### Degree of spin polarisation near the Fermi level, volume per atom and formation energy of crystals of four elements: calculated values

Scope: 17 crystals of four elements. Quantities: degree of spin polarisation near the Fermi level, volume per atom and formation energy. Method: AM05, run in VASP.

| crystal | degree of spin polarisation (%) | volume per atom (Å³) | formation energy (eV/atom) |
|---|---|---|---|
| VGeSnC (P3m1) | 13.0 | 17.811 | 0.7188 |
| MnInNiSn (F-43m) | 11.5 | 17.261 | 0.3435 |
| MnNiAgGe (F-43m) | 1.2 | 13.786 | 0.1087 |
| MnFe2PdPt2 (P4/mmm) | 34.5 | 13.561 | -0.1462 |
| MnFeAgGe (F-43m) | 14.5 | 13.552 | 0.2629 |
| MnFe2NiPt2 (P4/mmm) | 38.7 | 12.815 | -0.1144 |
| Mn2ZnCoGe2 (P-6m2) | 4.5 | 12.582 | -0.0288 |
| CoNiPtRu3 (P4mm) | 2.8 | 12.552 | 0.1475 |
| Mn2CoRuGe2 (P-6m2) | 1.8 | 12.537 | -0.1622 |
| Mn3CoNiPt (P4mm) | 18.7 | 12.497 | -0.0315 |
| MnFeNiPt (Pmmm) | 25.2 | 12.029 | -0.0988 |
| K2FeAuH6 (P4/mmm) | 80.6 | 11.970 | 0.0107 |
| MnCoNiPt (Pmmm) | 31.1 | 11.791 | -0.1239 |
| K2LiFeH6 (P4/mmm) | 81.0 | 11.377 | 0.0348 |
| MnFeNi5Pd (P4/mmm) | 35.1 | 11.293 | -0.0647 |
| FeCo3Ni3Pt (P4mm) | 60.2 | 11.096 | -0.0404 |
| FeCo3Ni3Pd (P4mm) | 67.7 | 11.028 | 0.0169 |

The degree of spin polarisation near the Fermi level ranges from 1.2 % for MnNiAgGe to 81.0 % for K2LiFeH6. The volume per atom and the degree of spin polarisation near the Fermi level tend to move in opposite directions. Where the volume per atom is larger, the degree of spin polarisation near the Fermi level is mostly lower. Compare MnFe2PdPt2 and Mn2CoRuGe2. The volume per atom is 13.561 Å³ for MnFe2PdPt2 and 12.537 Å³ for Mn2CoRuGe2, and the degree of spin polarisation near the Fermi level is 34.5 % for MnFe2PdPt2 and 1.8 % for Mn2CoRuGe2. The crystal with the larger volume per atom thus has the higher degree of spin polarisation near the Fermi level, against the tendency.

Some of these crystals exist only on paper, and calculations of this kind do not show which ones can be made.